Computed maximum atomic spin moment and density of states near the Fermi level for point defects in crystals that contain cobalt

Here are the maximum atomic spin moment and density of states near the Fermi level of 9 point defects in crystals that contain cobalt. None of these values is taken from experiment: each comes from my own PBEsol calculation in GPAW. Before these calculations, I relaxed the crystal structures with PBE.

```
crystal   crystal structure                                            defect  max. spin moment of an atom (μB)  DOS within 0.4 eV of the Fermi level (states/eV per atom)
BaCo2As2             I4/mmm                                            25% Zn                               0.7                                                        0.8
FeCo2Sn3               Pmma                                          16.7% Ge                               1.6                                                        0.9
Co2B                 I4/mcm                                           12.5% C                               1.1                                                        1.0
Fe7Co                 Im-3m                        Au-doped, cell of 32 atoms                               2.4                                                        0.8
Al2CoPt              P4/mmm                                            25% Pd                               0.7                                                        0.4
Al2Co                 P-3m1                                            25% Zn                               1.5                                                        0.7
TaCoSb         half-Heusler               Co-on-Ta antisite, cell of 24 atoms                               1.1                                                        0.8
Co2Pd             CdI2 type                                            25% Zn                               1.9                                                        1.0
FeCoSi                P-3m1  25% Ga, −1.2% biaxial strain in the (0001) plane                               2.7                                                        0.7
```

I looked for a connection between the density of states near the Fermi level and the maximum atomic spin moment but see none that is clear. The mean maximum atomic spin moment is 2.2 μB among the 3 crystals that contain iron and 1.2 μB among the others.